Calculations with PBEsol in the unnamed plane-wave code were performed for 11 crystals that contain molybdenum, and the resulting c-axis Drude plasma energy, maximum zone-centre phonon frequency without LO shift and basal-plane product of resistivity and mean free path are collected in the table below.

```json
[
  {"crystal": "Nb2Mo (P-3m1)", "c-axis Drude plasma energy (eV)": 8.12, "max. phonon at Γ, no LO shift (cm⁻¹)": 209.4, "basal-plane product of resistivity and mean free path (×10⁻¹⁶ Ω m²)": 5.59},
  {"crystal": "W2MoN3 (P-6m2)", "c-axis Drude plasma energy (eV)": 7.08, "max. phonon at Γ, no LO shift (cm⁻¹)": 503.4, "basal-plane product of resistivity and mean free path (×10⁻¹⁶ Ω m²)": 6.08},
  {"crystal": "Mo2AlC (P-6m2)", "c-axis Drude plasma energy (eV)": 2.41, "max. phonon at Γ, no LO shift (cm⁻¹)": 663.6, "basal-plane product of resistivity and mean free path (×10⁻¹⁶ Ω m²)": 8.48},
  {"crystal": "WMoN (R3m)", "c-axis Drude plasma energy (eV)": 3.99, "max. phonon at Γ, no LO shift (cm⁻¹)": 640.6, "basal-plane product of resistivity and mean free path (×10⁻¹⁶ Ω m²)": 9.37},
  {"crystal": "Ti2Mo2SiGe (P4mm)", "c-axis Drude plasma energy (eV)": 2.97, "max. phonon at Γ, no LO shift (cm⁻¹)": 385.7, "basal-plane product of resistivity and mean free path (×10⁻¹⁶ Ω m²)": 9.44},
  {"crystal": "Zr2Mo2CN (I-4m2)", "c-axis Drude plasma energy (eV)": 2.50, "max. phonon at Γ, no LO shift (cm⁻¹)": 674.6, "basal-plane product of resistivity and mean free path (×10⁻¹⁶ Ω m²)": 11.28},
  {"crystal": "WMoC (I-4m2)", "c-axis Drude plasma energy (eV)": 4.43, "max. phonon at Γ, no LO shift (cm⁻¹)": 764.0, "basal-plane product of resistivity and mean free path (×10⁻¹⁶ Ω m²)": 11.38},
  {"crystal": "Ta2VMoC2 (P3m1)", "c-axis Drude plasma energy (eV)": 4.28, "max. phonon at Γ, no LO shift (cm⁻¹)": 689.0, "basal-plane product of resistivity and mean free path (×10⁻¹⁶ Ω m²)": 13.54},
  {"crystal": "Nb2RuMo (P4/mmm)", "c-axis Drude plasma energy (eV)": 4.21, "max. phonon at Γ, no LO shift (cm⁻¹)": 261.9, "basal-plane product of resistivity and mean free path (×10⁻¹⁶ Ω m²)": 14.26},
  {"crystal": "ZrNbMoC2 (R3m)", "c-axis Drude plasma energy (eV)": 3.73, "max. phonon at Γ, no LO shift (cm⁻¹)": 632.6, "basal-plane product of resistivity and mean free path (×10⁻¹⁶ Ω m²)": 16.91},
  {"crystal": "HfMoC (P3m1)", "c-axis Drude plasma energy (eV)": 2.23, "max. phonon at Γ, no LO shift (cm⁻¹)": 632.2, "basal-plane product of resistivity and mean free path (×10⁻¹⁶ Ω m²)": 17.27}
]
```

No clear relation between the maximum zone-centre phonon frequency without LO shift and the basal-plane product of resistivity and mean free path is seen in this table.